# Band gap and elastic constant C44 across crystals of four elements, as calculated

The band gap and elastic constant C44 shown for these 15 crystals of four elements are calculated values, obtained with r2SCAN in GPAW.

\begin{tabular}{lrrr}
\hline
crystal & structure & band gap (eV) & C44 (GPa) \\
\hline
Zn3HgSe2S2 & P3m1 & 1.21 & 21 \\
Hg3TeSeS & P3m1 & 0.00 & 11 \\
Mg2ScCuS4 & I-42m & 2.19 & 28 \\
LiCdAuSn & F-43m & 0.00 & 29 \\
Cs2InAgBr6 & Fm-3m & 0.73 & 10 \\
Zn2HgTe2Se & I-4m2 & 0.68 & 28 \\
Sn3TeSeS & P3m1 & 0.28 & 24 \\
AlGaInP3 & P3m1 & 1.52 & 39 \\
Mg2AlAgSe4 & I-42m & 2.36 & 25 \\
Rb2NaYCl6 & Fm-3m & 5.67 & 9 \\
Cd4TeSeS2 & P3m1 & 0.41 & 13 \\
Ga2CdSiAs4 & I-42m & 0.80 & 53 \\
Al4Bi2SbAs & P-42m & 0.80 & 40 \\
KMgBiH6 & P3m1 & 2.84 & 6 \\
LiGaHg2Te4 & I-4 & 0.89 & 18 \\
\hline
\end{tabular}

No other crystal in the table reaches the elastic constant C44 of Ga2CdSiAs4, 53 GPa, and none falls below that of KMgBiH6, 6 GPa. Knowing the elastic constant C44 of a crystal here says little about its band gap. Splitting the table helps: the 3 entries that contain gallium average 37 GPa in elastic constant C44, the remaining ones 20 GPa.